Below are 17 films with (101) faces. For each one, the table gives maximum atomic spin moment and density of states near the Fermi level. The values come from r2SCAN calculations in VASP 6.6.1. The structures used here come from an earlier relaxation with PBEsol.

<table>
<tr><th>crystal</th><th>crystal structure</th><th>film</th><th>max. spin moment of an atom (μB)</th><th>DOS within 0.2 eV of the Fermi level (states/eV per atom)</th></tr>
<tr><td>NbVIr2(101)</td><td>–</td><td>9 Å, V at the surface</td><td>1.71</td><td>0.8</td></tr>
<tr><td>SrCo2P2(101)</td><td>I4/mmm</td><td>7.1 Å</td><td>0.01</td><td>0.5</td></tr>
<tr><td>CsFe2As2(101)</td><td>I4/mmm</td><td>10.8 Å</td><td>2.47</td><td>0.4</td></tr>
<tr><td>Ti2Co(101)</td><td>I4/mmm</td><td>11.3 Å</td><td>1.14</td><td>0.7</td></tr>
<tr><td>Ca3Co6Sb2As4(101)</td><td>–</td><td>11 Å, Sb at the surface</td><td>1.04</td><td>0.6</td></tr>
<tr><td>MnAl(101)</td><td>P4/mmm</td><td>8.5 Å</td><td>3.34</td><td>0.6</td></tr>
<tr><td>FeSn2(101)</td><td>I4/mcm</td><td>10.2 Å</td><td>2.66</td><td>0.5</td></tr>
<tr><td>BaMn2Sb2(101)</td><td>I4/mmm</td><td>4.2 Å</td><td>3.77</td><td>0.4</td></tr>
<tr><td>LaCo2P2(101)</td><td>I4/mmm</td><td>3.5 Å</td><td>0.82</td><td>0.7</td></tr>
<tr><td>NbMnIr2(101)</td><td>–</td><td>9 Å, Mn at the surface</td><td>3.94</td><td>0.8</td></tr>
<tr><td>Cu3SeO2(101)</td><td>–</td><td>8 Å, Se at the surface</td><td>0.47</td><td>0.3</td></tr>
<tr><td>FeBi2(101)</td><td>I4/mcm</td><td>4.4 Å</td><td>2.91</td><td>0.6</td></tr>
<tr><td>CaCo2As2(101)</td><td>I4/mmm</td><td>11.0 Å</td><td>0.96</td><td>0.6</td></tr>
<tr><td>SrCo2As2(101)</td><td>I4/mmm</td><td>3.7 Å</td><td>1.29</td><td>0.7</td></tr>
<tr><td>LaMn2Si2(101)</td><td>I4/mmm</td><td>3.7 Å</td><td>3.58</td><td>0.8</td></tr>
<tr><td>BaCo2As2(101)</td><td>I4/mmm</td><td>3.7 Å</td><td>1.44</td><td>0.6</td></tr>
<tr><td>MnSn2(101)</td><td>I4/mcm</td><td>8.2 Å</td><td>3.48</td><td>0.6</td></tr>
</table>

- NbMnIr2(101) has the largest maximum atomic spin moment, at 3.94 μB. SrCo2P2(101) has the smallest, at 0.01 μB.
- Knowing the density of states near the Fermi level of a crystal here does not help to guess its maximum atomic spin moment.
- 5 crystals here contain manganese. Their mean maximum atomic spin moment is 3.62 μB. For the others, it is 1.41 μB.